# Table of defect formation energy, maximum shift of a host atom and outward shift of the neighbours for point defects in crystals that contain magnesium

Below are the defect formation energy, maximum shift of a host atom and outward shift of the neighbours of 8 point defects in crystals that contain magnesium. They were calculated, not measured. The method was PBEsol, and the program was VASP.

| crystal | crystal structure | defect | defect formation energy (eV) | max. shift of a host atom (Å) | mean outward shift of neighbours (Å) |
|---|---|---|---|---|---|
| Li2MgSi | P-43m | Li vacancy (site 2 of 3), cell of 31 atoms | 0.8 | 0.8 | -0.385 |
| Mg3CdCu8 | P-4m2 | Cu vacancy (site 1 of 2), cell of 23 atoms | 1.1 | 0.0 | -0.034 |
| MgAl3 | Cmmm | Al vacancy (next to 8 Al and 4 Mg), cell of 31 atoms | 1.0 | 0.1 | -0.022 |
| MgZnCd2S4 | P3m1 | Mg vacancy, cell of 31 atoms | 5.7 | 0.1 | -0.017 |
| MgPb3Te2Se2 | R-3m | Pb-on-Se antisite, cell of 32 atoms | 2.8 | 0.3 | 0.062 |
| Mg2AlIN2 | I-4m2 | N vacancy, cell of 29 atoms | 3.6 | 0.2 | 0.063 |
| CaMgSi | Pnma | Mg-on-Si antisite, cell of 24 atoms | 2.2 | 0.1 | 0.102 |
| Mg2GeSnN4 | Pc | Sn vacancy, cell of 31 atoms | 8.2 | 0.3 | 0.239 |

In most pairs of crystals, the one with the larger outward shift of the neighbours also has the higher defect formation energy. The Mg-on-Si antisite in CaMgSi does not fit this pattern when set beside the Mg vacancy in MgZnCd2S4. Its outward shift of the neighbours is larger, 0.102 Å against -0.017 Å. Its defect formation energy is lower, 2.2 eV against 5.7 eV. The outward shift of the neighbours ranges from -0.385 Å for the Li vacancy in Li2MgSi to 0.239 Å for the Sn vacancy in Mg2GeSnN4.